Mean nearest-neighbour distance and density for a set of crystals that contain nitrogen

The following table covers 13 crystals that contain nitrogen. The mean nearest-neighbour distance and density given there were calculated in Quantum ESPRESSO with PBEsol.

| crystal | structure | mean nearest-neighbour distance (Å) | density (g/cm³) |
|---|---|---|---|
| ScB3N4 | Amm2 | 1.589 | 3.46 |
| Al2InBN4 | Pm | 1.754 | 4.69 |
| ScAl5N6 | P3m1 | 1.912 | 3.30 |
| Ga2InN3 | Cmc2_1 | 1.982 | 6.52 |
| Al2GaN3 | P4/nmm | 2.022 | 5.28 |
| Ga2AsN | P3m1 | 2.091 | 5.70 |
| Ta2WMoCN | Pm | 2.121 | 14.49 |
| Zr3N4 | Fd-3m | 2.122 | 5.85 |
| HfNb5CN5 | P4mm | 2.170 | 9.33 |
| Y2Nb2SeSN4 | P-6m2 | 2.199 | 5.92 |
| Hf4TiN5 | R-3m | 2.215 | 12.57 |
| In3AsN2 | Imm2 | 2.236 | 6.58 |
| Y2Sc2InN5 | I4mm | 2.262 | 5.88 |

There is a general tendency for the mean nearest-neighbour distance to be larger where the density is higher. An exception can be seen in Ta2WMoCN, whose density (14.49 g/cm³) is higher than that of Y2Sc2InN5 (5.88 g/cm³), while its mean nearest-neighbour distance (2.121 Å) is smaller than that of Y2Sc2InN5 (2.262 Å). At 2.262 Å, the mean nearest-neighbour distance of Y2Sc2InN5 is the largest in the table. That of ScB3N4, at 1.589 Å, is the smallest.